Summary of volume per atom and effective hole mass for crystals of four elements

Listed are 11 crystals of four elements with their volume per atom and effective hole mass, as calculated by GFN1-xTB in tblite.

| crystal | structure | volume per atom (Å³) | hole mass (mₑ) |
|---|---|---|---|
| GaB7P4N4 | Pmm2 | 12.81 | 1.815 |
| Si8GeSnC10 | R3m | 11.56 | 1.283 |
| Si2Ge3SnC6 | Cm | 12.08 | 0.978 |
| Cd2Cu3AgI8 | C2 | 34.31 | 0.850 |
| Si6GeSnC8 | Cm | 11.61 | 0.833 |
| W3MoSe6S2 | Pm | 18.49 | 0.776 |
| Si8GeSnC10 | P1 | 11.52 | 0.751 |
| W2Mo2Se7S | Cm | 19.05 | 0.675 |
| B6As2PN3 | P31m | 9.49 | 0.314 |
| B6SbAsP4 | C222 | 12.84 | 0.222 |
| B8SbAsP6 | Amm2 | 12.61 | 0.220 |

At the ends of the range of the volume per atom stand Cd2Cu3AgI8 (34.31 Å³) and B6As2PN3 (9.49 Å³). No clear relation between the volume per atom and the effective hole mass is found in this table. Although the volume per atom is almost equal for GaB7P4N4 and B8SbAsP6 (12.81 Å³ against 12.61 Å³), the effective hole mass differs clearly, at 1.815 mₑ and 0.220 mₑ.

Whether each of these crystals can actually be made is not established by such calculations, and some exist only on paper.